**Net spin moment per atom and volume per atom across crystals that contain vanadium**

The values in this table are net spin moment per atom and volume per atom for 6 crystals that contain vanadium, calculated in VASP 6.6.1 at the PBE level.

```
crystal   structure  net moment per atom (μB)  volume per atom (Å³)
TiV2WO8          Pm                      0.27                  10.7
V2MnB2         Pnnm                      0.00                   9.4
V4NiAs       P4/mcc                      0.00                  13.5
V2Pd3Sb4   P6_3/mmc                      0.07                  19.7
HfVGe2O8       C222                      0.08                  11.8
VSnO4          Pnc2                      0.17                  11.2
```

The volume per atom does not say much about the net spin moment per atom here. The two do not follow any clear pattern. Averaged over the 3 entries that contain oxygen, the net spin moment per atom is 0.17 μB, compared with 0.02 μB for the remaining ones.